The following 13 crystals of space group R-3m are shown with density of states near the Fermi level and Fermi velocity. The calculations used WC and were run in Elk. The geometries come from an earlier relaxation with PBE. The mean atomic mass was not calculated with the other values. It is taken from the formula.

| crystal | DOS within 0.2 eV of the Fermi level (states/eV per atom) | mean Fermi velocity (×10⁵ m/s) | mean atomic mass (u) |
|---|---|---|---|
| TiPbN2 | 0.159 | 2.996 | 71 |
| HfTaC2 | 0.285 | 7.348 | 96 |
| ZnAl | 0.315 | 14.406 | 46 |
| HfNbC2 | 0.320 | 6.330 | 74 |
| Al2SbP | 0.384 | 8.568 | 52 |
| HgSnSe2 | 0.409 | 6.632 | 119 |
| CuPt | 0.444 | 7.144 | 129 |
| Ga2SbP | 0.444 | 9.168 | 73 |
| Hg2SeS | 0.490 | 5.597 | 128 |
| In2SbP | 0.494 | 7.895 | 96 |
| PbBi | 0.557 | 11.441 | 208 |
| SnBi | 0.604 | 11.420 | 164 |
| ZrHf | 1.539 | 4.434 | 135 |

ZnAl has the highest Fermi velocity in the table, 14.406 ×10⁵ m/s. TiPbN2 has the lowest Fermi velocity, 2.996 ×10⁵ m/s. Knowing the Fermi velocity of a crystal here says little about its density of states near the Fermi level. The Fermi velocity shows no steady trend along Al2SbP 8.568 ×10⁵ m/s, Ga2SbP 9.168 ×10⁵ m/s, In2SbP 7.895 ×10⁵ m/s, where one element moves down its group.